**Crystals that contain cobalt: calculated mean nearest-neighbour distance and maximum zone-centre phonon frequency without LO shift**

For 12 crystals that contain cobalt, the table gives the mean nearest-neighbour distance and maximum zone-centre phonon frequency without LO shift. These values come from calculations with MACE-MPA-0, carried out in MACE.

```json
[
  {"crystal": "CoCuAgSn", "structure": "F-43m", "mean nearest-neighbour distance (Å)": 2.71, "max. phonon at Γ, no LO shift (cm⁻¹)": 178.1},
  {"crystal": "Ta2NbCo9", "structure": "P4/mmm", "mean nearest-neighbour distance (Å)": 2.58, "max. phonon at Γ, no LO shift (cm⁻¹)": 249.0},
  {"crystal": "Al4CoPtIr2", "structure": "Cmmm", "mean nearest-neighbour distance (Å)": 2.55, "max. phonon at Γ, no LO shift (cm⁻¹)": 378.2},
  {"crystal": "Co2Rh", "structure": "C2/m", "mean nearest-neighbour distance (Å)": 2.54, "max. phonon at Γ, no LO shift (cm⁻¹)": 243.1},
  {"crystal": "AlCo6Cu", "structure": "P4/mmm", "mean nearest-neighbour distance (Å)": 2.50, "max. phonon at Γ, no LO shift (cm⁻¹)": 292.2},
  {"crystal": "Ta2Co11NiMo2", "structure": "Amm2", "mean nearest-neighbour distance (Å)": 2.49, "max. phonon at Γ, no LO shift (cm⁻¹)": 257.1},
  {"crystal": "FeCoNi2", "structure": "F-43m", "mean nearest-neighbour distance (Å)": 2.45, "max. phonon at Γ, no LO shift (cm⁻¹)": 229.9},
  {"crystal": "Co2PdSi6", "structure": "Immm", "mean nearest-neighbour distance (Å)": 2.34, "max. phonon at Γ, no LO shift (cm⁻¹)": 361.1},
  {"crystal": "CoNi4Si10", "structure": "R-3m", "mean nearest-neighbour distance (Å)": 2.33, "max. phonon at Γ, no LO shift (cm⁻¹)": 345.4},
  {"crystal": "CoPd3B2", "structure": "Fmm2", "mean nearest-neighbour distance (Å)": 2.28, "max. phonon at Γ, no LO shift (cm⁻¹)": 390.5},
  {"crystal": "Mg2ZnCoO4", "structure": "P4mm", "mean nearest-neighbour distance (Å)": 2.14, "max. phonon at Γ, no LO shift (cm⁻¹)": 494.2},
  {"crystal": "FeCoNi2B2", "structure": "Fmm2", "mean nearest-neighbour distance (Å)": 2.13, "max. phonon at Γ, no LO shift (cm⁻¹)": 510.5}
]
```

The highest maximum zone-centre phonon frequency without LO shift in the table belongs to FeCoNi2B2, at 510.5 cm⁻¹, and the lowest to CoCuAgSn, at 178.1 cm⁻¹. On the whole, crystals with a larger mean nearest-neighbour distance have a lower maximum zone-centre phonon frequency without LO shift, though there are exceptions. Al4CoPtIr2 does not fit this tendency: its mean nearest-neighbour distance is larger than that of FeCoNi2 (2.55 Å against 2.45 Å), yet its maximum zone-centre phonon frequency without LO shift is higher (378.2 cm⁻¹ against 229.9 cm⁻¹). By mean nearest-neighbour distance alone, Al4CoPtIr2 (2.55 Å) and Co2Rh (2.54 Å) are hard to tell apart. Their maximum zone-centre phonon frequencies without LO shift, 378.2 cm⁻¹ and 243.1 cm⁻¹, are clearly different.